# Values of density of states near the Fermi level and work function across single layers that contain sulfur

The table below lists the density of states near the Fermi level and work function of 9 single layers that contain sulfur, all calculated with LDA in VASP 6.6.1. Before these calculations, all structures had been relaxed with PBEsol.

| crystal | DOS within 0.2 eV of the Fermi level (states/eV per atom) | work function (eV) |
|---|---|---|
| MoSnS4 | 0.404 | 5.90 |
| Ti3Se4S2 | 0.283 | 5.64 |
| TaSnS4 | 0.420 | 5.71 |
| ReMoS4 | 0.493 | 4.71 |
| ReSeS | 0.268 | 4.64 |
| Zr2VWS8 | 0.602 | 5.71 |
| PtMoS4 | 0.527 | 5.67 |
| HfGe3Se6S2 | 0.289 | 6.03 |
| TiSnS4 | 0.162 | 6.45 |

Of all the entries, Zr2VWS8 has the highest density of states near the Fermi level, at 0.602 states/eV per atom, and TiSnS4 has the lowest, at 0.162 states/eV per atom. Do not look for a trend between the density of states near the Fermi level and the work function here, because the table does not show one. The 3 crystals that contain selenium have a mean density of states near the Fermi level of 0.280 states/eV per atom. The others average 0.435 states/eV per atom.